Sheets that contain selenium and their ionisation energy and minimum direct gap

This page gathers ionisation energy and minimum direct gap for 10 sheets that contain selenium. None of these numbers are measured. They come from LDA calculations run in SIESTA 5.4.2. We did not relax the structures with the same method. They had already been relaxed with PBE+D3(BJ).

\begin{tabular}{lrrr}
\hline
crystal & form & ionisation energy (eV) & minimum direct gap (eV) \\
\hline
Re3Se4Cl & single layer & 6.472 & 1.283 \\
HfSe2 & parallel, Se over Se & 6.438 & 0.853 \\
HfSn2Se6 & single layer & 6.075 & 0.750 \\
PtSe2 & single layer & 6.063 & 1.569 \\
SnSe2 & 5 layers & 6.006 & 0.787 \\
InSb2Se4Br & single layer & 5.819 & 1.315 \\
MoSe2 & 4 layers & 5.300 & 1.489 \\
WSe2 & 3 layers & 5.263 & 1.625 \\
Sb2Se3 & 2 layers & 5.202 & 0.850 \\
AlAuSe2 & 4 layers & 4.939 & 0.409 \\
\hline
\end{tabular}

The largest minimum direct gap in the table belongs to WSe2 (1.625 eV). The smallest minimum direct gap belongs to AlAuSe2 (0.409 eV). Knowing the ionisation energy of one of these crystals tells you little about its minimum direct gap. WSe2 and Sb2Se3 have nearly the same ionisation energy (5.263 eV and 5.202 eV), but their minimum direct gap differs clearly: 1.625 eV against 0.850 eV.